# Crystals of space group R3m that contain palladium and their maximum atomic spin moments

We calculated the maximum atomic spin moments of 9 crystals of space group R3m that contain palladium with PBEsol, using VASP. The results are given in the table. The column for mean atomic mass is derived from the formula alone.

```
crystal,max. spin moment of an atom (μB),mean atomic mass (u)
Co3Ni4Pd8Pt,1.9,91
CoNi4Pd8Pt3,2.0,108
FeNi2Pd,2.7,70
CoPdTeO,2.0,77
CoNiPd2,1.9,83
MnCo2Pd2,3.3,77
V2NiPdSi2,0.7,54
Mn2NiPdSb2,3.8,86
FeCo2Pd2,2.7,77
```

The maximum atomic spin moment ranges from 0.7 μB for V2NiPdSi2 to 3.8 μB for Mn2NiPdSb2. No clear relation between the mean atomic mass and the maximum atomic spin moment is apparent in these data.